Table of maximum atomic spin moment and band gap on the k-point mesh, calculated with r2SCAN in VASP 6.6.1, covering 11 crystals that contain manganese. These calculations use geometries relaxed earlier with PBE+U. A gap below 0.1 eV counts as zero. Unlike the other columns, the mean atomic mass follows from the formula alone.

```
crystal              max. spin moment of an atom (μB)  mean atomic mass (u)  gap on the k-point mesh (eV)
Mn3O4F2 (Pnnm)                                   3.83                  29.6                           0.0
Ba6VMn3O14 (Amm2)                                3.37                  52.7                           0.0
MnFe2O4 (spinel)                                 4.29                  32.9                           0.3
Mn4Fe3PtO12 (P-1)                                4.59                  38.7                           0.5
NaMnFeO4 (Imma)                                  4.10                  28.3                           0.7
Mn2Tl2O3 (P4_32_12)                              4.37                  80.9                           0.9
Cs2K4Mn2O7 (Pc)                                  2.61                  42.9                           1.0
Li2MnInF7 (Imma)                                 4.60                  28.8                           1.8
MnI2O6 (P2_1)                                    4.53                  45.0                           2.2
Li2MnF4 (P4_322)                                 4.61                  20.7                           3.9
Rb4Mg3MnF12 (R-3m)                               4.63                  34.9                           4.2
```

Range of maximum atomic spin moment: from 2.61 μB for Cs2K4Mn2O7 up to 4.63 μB for Rb4Mg3MnF12. Most crystals with a larger maximum atomic spin moment have a larger band gap on the k-point mesh too, but the trend is not strict. Compare MnFe2O4 with Cs2K4Mn2O7: MnFe2O4 has the larger maximum atomic spin moment (4.29 μB against 2.61 μB) but the smaller band gap on the k-point mesh (0.3 eV against 1.0 eV). Mn4Fe3PtO12 and Li2MnF4 have nearly the same maximum atomic spin moment (4.59 μB and 4.61 μB) but clearly different band gaps on the k-point mesh (0.5 eV and 3.9 eV). Mean maximum atomic spin moment: 3.96 μB for the 8 crystals that contain oxygen, 4.61 μB for the rest.